Below are minimum direct gaps of 13 crystals that contain aluminium, calculated with WC using FLEUR. The crystal structures used here were relaxed with r2SCAN first. The mean atomic mass is not a computed result, it follows from the formula.

| crystal | structure | mean atomic mass (u) | minimum direct gap (eV) |
|---|---|---|---|
| LiAlO2 | I4_1/amd | 16 | 6.426 |
| BeAl2C2 | P-3m1 | 17 | 2.946 |
| ScAl3N4 | P3m1 | 23 | 2.929 |
| ZnAl2O4 | spinel | 26 | 4.016 |
| Al3InN4 | P3m1 | 31 | 1.403 |
| InAlN2 | P-6m2 | 42 | 1.277 |
| BeAl2SiAs4 | I-42m | 49 | 1.083 |
| AlAgS2 | P6_3/mmc | 50 | 1.746 |
| AlIn2N3 | P3m1 | 50 | 0.328 |
| LuAl2BiO6 | P4/mmm | 53 | 3.067 |
| Ga3AlAs4 | P3m1 | 67 | 0.533 |
| AlInAs2 | P-4m2 | 73 | 0.563 |
| AlInSbP | Pmm2 | 74 | 0.208 |

- At 6.426 eV, the minimum direct gap of LiAlO2 is the largest here. The minimum direct gap of AlInSbP, 0.208 eV, is the smallest.
- A larger minimum direct gap usually goes with a lower mean atomic mass.
- LuAl2BiO6 and Al3InN4 go against this: LuAl2BiO6 has the larger minimum direct gap (3.067 eV vs 1.403 eV), yet its mean atomic mass is higher (53 u vs 31 u).
- Averaged over the 3 crystals that contain oxygen, the minimum direct gap is 4.503 eV, against 1.302 eV for the rest.

Calculations like these don't show whether all of these crystals can be made, and some exist only on paper.